**A table of density, Young's modulus, mean nearest-neighbour distance and longitudinal speed of sound for crystals that contain strontium**

Below are the density, Young's modulus, mean nearest-neighbour distance and longitudinal speed of sound of 8 crystals that contain strontium. They come from rigid-ion Morse calculations in LAMMPS 22 Jul 2025.

```
crystal     structure  density (g/cm³)  Young's modulus (GPa)  mean nearest-neighbour distance (Å)  longitudinal speed of sound (km/s)
SrO          P6_3/mmc            4.100                   37.8                                 2.51                                 4.3
BaSr2O3          Cmcm            5.430                   84.4                                 2.60                                 4.5
SrCoGe2O6        C2/c            4.917                  101.9                                 1.82                                 5.3
BaSrZrSnO6       Pmmm            6.222                  239.8                                 2.23                                 6.9
BaSrZrSnO6       Pmm2            6.221                  242.6                                 2.22                                 6.9
SrCaSn2O6      P4/mmm            5.800                  231.9                                 2.18                                 7.0
BaSrZrTiO6     P4/nmm            5.690                  228.6                                 2.16                                 7.1
Sr2ZrTiO6      P4/mbm            5.197                  243.8                                 2.12                                 7.5
```

For longitudinal speed of sound, Sr2ZrTiO6 stands at the top with 7.5 km/s. SrO stands at the bottom with 4.3 km/s. Crystals with a higher longitudinal speed of sound tend to have a higher Young's modulus.

BaSrZrTiO6 and BaSrZrSnO6 (Pmm2) go against this trend. The longitudinal speed of sound of BaSrZrTiO6 is higher (7.1 km/s against 6.9 km/s). Yet its Young's modulus is lower: 228.6 GPa against 242.6 GPa. On average, the longitudinal speed of sound is 7.1 km/s for the 4 crystals that contain zirconium. For the rest, it is 5.3 km/s.